This table holds the defect formation energy, outward shift of the neighbours, density of states near the Fermi level and maximum shift of a host atom of 11 point defects in crystals that contain silicon. All values were computed in Quantum ESPRESSO at the PBEsol level.

```
crystal     crystal structure                                                                  defect  defect formation energy (eV)  mean outward shift of neighbours (Å)  DOS within 0.4 eV of the Fermi level (states/eV per atom)  max. shift of a host atom (Å)
Pt2SiGe                  P4mm             Ge-on-Pt antisite (next to 4 Ge and 2 Si), cell of 32 atoms                          3.51                                   0.0                                                        0.3                          0.108
WMoSi4                   C2/m                                      Mo-on-W antisite, cell of 36 atoms                         -0.48                                   0.0                                                        0.1                          0.005
W2Mo2Si7Ge                 Pm                              Si vacancy (site 7 of 7), cell of 23 atoms                          3.17                                   0.0                                                        0.4                          0.136
Zr3W2Si3             P6_3/mcm                                            Si vacancy, cell of 31 atoms                          3.20                                   0.0                                                        0.5                          0.612
LaIrSi3                  I4mm                              Si vacancy (4-fold site), cell of 24 atoms                          2.47                                   0.0                                                        0.4                          0.067
NbSi2C3                  P3m1                                     Si-on-Nb antisite, cell of 24 atoms                         -0.54                                  -0.2                                                        0.3                          0.205
Mo3Si                   Pm-3n                                     Si-on-Mo antisite, cell of 32 atoms                          2.55                                   0.0                                                        0.5                          0.067
MoSiGe                   I4mm                                            Ge vacancy, cell of 26 atoms                          2.77                                   0.0                                                        0.4                          0.183
Si3Ge3C2                 P3m1              Si-on-C antisite (next to 3 Ge and 1 Si), cell of 32 atoms                         -0.14                                   0.2                                                        0.1                          0.236
W2MoSi4Ge2               Fmm2  Ge-on-Si antisite (next to 4 Ge, 1 Mo, 1 Si and 4 W), cell of 27 atoms                          0.64                                   0.0                                                        0.2                          0.025
ZrSi2                    Cmcm                                            Zr vacancy, cell of 29 atoms                          1.59                                  -0.1                                                        0.2                          0.216
```

On the whole, the density of states near the Fermi level rises with the defect formation energy: where the defect formation energy is higher, the density of states near the Fermi level tends to be higher too. One case against the tendency: the Ge-on-Pt antisite in Pt2SiGe has a defect formation energy of 3.51 eV and the Si-on-Mo antisite in Mo3Si one of 2.55 eV, but the density of states near the Fermi level of the Ge-on-Pt antisite in Pt2SiGe (0.3 states/eV per atom) is lower than that of the Si-on-Mo antisite in Mo3Si (0.5 states/eV per atom). All defects here are neutral. Their energies refer to atoms exchanged with the pure elements.